**Table of formation energy, maximum zone-centre phonon frequency without LO shift and minimum optical phonon frequency for crystals of space group Cm**

Below are 9 crystals of space group Cm. For each one, VASP 6.6.1 calculations at the PBEsol level give the formation energy, maximum zone-centre phonon frequency without LO shift and minimum optical phonon frequency shown.

```
crystal	formation energy (eV/atom)	max. phonon at Γ, no LO shift (cm⁻¹)	min. optical phonon at Γ (cm⁻¹)
ZnCd3HgTe5	-0.33	175.74	23.03
ZnCd3HgSe5	-0.50	208.67	23.47
Al2CdSnSb4	-0.03	308.52	24.87
In3Sn	0.08	159.24	34.68
In4As3P	-0.19	297.80	38.54
AlGaIn2P4	-0.33	425.11	56.41
Ga6SbAsP4	-0.32	371.12	63.51
Na2ZnSnSe3S	-0.72	299.28	64.96
Al3InN4	-1.07	727.86	130.98
```

Sort the table by maximum zone-centre phonon frequency without LO shift, and the minimum optical phonon frequency mostly increases along with it. ZnCd3HgSe5 and In3Sn go against the tendency. The maximum zone-centre phonon frequency without LO shift of ZnCd3HgSe5 is higher (208.67 cm⁻¹, compared with 159.24 cm⁻¹), and still its minimum optical phonon frequency is lower: 23.47 cm⁻¹ compared with 34.68 cm⁻¹. The 3 crystals that contain cadmium have a mean minimum optical phonon frequency of 23.79 cm⁻¹. The others average 64.85 cm⁻¹.

Calculations like these leave open whether every crystal in the list can be made, and some of them exist only on paper.